**Table of crystals of space group C2 that contain sulfur with computed volume per atom and formation energy**

Here we have 15 crystals of space group C2 that contain sulfur. Their volume per atom and formation energy were computed with HSE06, using VASP. Unlike the other columns, the mean atomic mass needs no calculation, since the formula fixes it.

| crystal | volume per atom (Å³) | formation energy (eV/atom) | mean atomic mass (u) |
|---|---|---|---|
| MgCu2GeSe2S2 | 21.09 | −0.673 | 55.8 |
| CaCu2GeSe2S2 | 22.41 | −0.818 | 57.7 |
| CdCu2GeSe2S2 | 21.72 | −0.495 | 66.8 |
| Ga2Cu2TeS3 | 20.88 | −0.609 | 61.3 |
| ZnCdCu4Sn2S8 | 20.86 | −0.543 | 57.9 |
| CdAg2SiSe2S2 | 24.07 | −0.509 | 72.3 |
| Ga2Au2TeS3 | 23.75 | −0.408 | 94.6 |
| Zr2HfTiS4O4 | 18.10 | −2.324 | 50.1 |
| CdCu2SnSe2S2 | 23.14 | −0.507 | 72.5 |
| In2Cu2Te3S | 27.96 | −0.458 | 96.4 |
| ZnCu2GeSe2S2 | 20.39 | −0.527 | 60.9 |
| Li2Ga2TeS3 | 22.17 | −1.019 | 47.1 |
| Cu2GePbSe2S2 | 22.89 | −0.398 | 78.6 |
| Al3GaAg4S8 | 21.44 | −0.827 | 52.4 |
| BeAg2SiS4 | 19.61 | −0.549 | 47.6 |

The volume per atom runs from 18.10 Å³ for Zr2HfTiS4O4 up to 27.96 Å³ for In2Cu2Te3S. On the whole, the volume per atom follows the mean atomic mass: a crystal with a higher mean atomic mass usually has a larger volume per atom. The tendency does not hold for ZnCu2GeSe2S2 and Li2Ga2TeS3. The mean atomic mass is 60.9 u for ZnCu2GeSe2S2 and 47.1 u for Li2Ga2TeS3, while the volume per atom is 20.39 Å³ and 22.17 Å³ respectively, so the volume per atom of ZnCu2GeSe2S2 is smaller. A mean volume per atom of 23.69 Å³ holds for the 4 crystals that contain tellurium, while the rest average 21.43 Å³.